For 6 films that contain aluminium, the net spin moment per atom and density of states near the Fermi level were calculated with r2SCAN, using the unnamed code. The values are collected below.

<table>
<tr><th>crystal</th><th>crystal structure</th><th>film</th><th>net moment per atom (μB)</th><th>DOS within 0.2 eV of the Fermi level (states/eV per atom)</th></tr>
<tr><td>MnAl2Ni(110)</td><td>P4/mmm</td><td>7.9 Å</td><td>0.8</td><td>0.464</td></tr>
<tr><td>Al4Co3Ni2Ru3(100)</td><td>P2/m</td><td>18.2 Å</td><td>0.4</td><td>0.768</td></tr>
<tr><td>Y5Mn5Al3Pb2(100)</td><td>–</td><td>10 Å, Pb at the surface</td><td>1.2</td><td>0.803</td></tr>
<tr><td>Al5Co4Pt(110)</td><td>P4/mmm</td><td>5.9 Å</td><td>0.3</td><td>0.470</td></tr>
<tr><td>TaAlCo2(110)</td><td>Heusler</td><td>8.3 Å</td><td>0.4</td><td>0.564</td></tr>
<tr><td>AlGaFe3(10-11)</td><td>R-3m</td><td>8.3 Å</td><td>1.4</td><td>0.526</td></tr>
</table>

The net spin moments per atom do not follow the densities of states near the Fermi level in any clear way in these data. The density of states near the Fermi level is highest for Y5Mn5Al3Pb2(100) (0.803 states/eV per atom) and lowest for MnAl2Ni(110) (0.464 states/eV per atom). For MnAl2Ni(110) the density of states near the Fermi level is 0.464 states/eV per atom and the net spin moment per atom 0.8 μB. For Al5Co4Pt(110) the density of states near the Fermi level is about the same, 0.470 states/eV per atom, but the net spin moment per atom is 0.3 μB.